# Results: minimum direct gaps of crystals that contain oxygen

The values of minimum direct gaps shown here for 10 crystals that contain oxygen come from r2SCAN+D3(BJ) calculations carried out in GPAW. The geometries used here come from an earlier relaxation with PBEsol. The column for mean atomic mass is derived from the formula alone and is not a calculated result.

```
crystal  structure  minimum direct gap (eV)  mean atomic mass (u)
MgZnO2        Pmm2                      2.1                 30.42
AlNO4          I-4                      7.3                 17.50
Cu8SO3       P-42m                      1.0                 49.04
AlPO4          I-4                      6.4                 20.33
SiO2      I4_1/amd                      7.8                 20.03
SiO2        P6_222                      6.5                 20.03
ZnCdO2        P3m1                      0.4                 52.45
Li4TeO5        P-1                      3.7                 23.54
Ga2O3         Cmcm                      2.1                 37.49
SiGeO4        P6_3                      5.2                 27.45
```

There is a general tendency here: where the mean atomic mass is higher, the minimum direct gap is usually smaller. One exception is SiO2 (I4_1/amd) against AlNO4: SiO2 (I4_1/amd) has the higher mean atomic mass (20.03 u against 17.50 u), yet its minimum direct gap is larger, at 7.8 eV compared with 7.3 eV. The minimum direct gap is largest for SiO2 (I4_1/amd) and smallest for ZnCdO2, at 7.8 eV and 0.4 eV respectively. Of the crystals in the table, 3 contain silicon. Their mean minimum direct gap is 6.5 eV, while that of the others is 3.3 eV.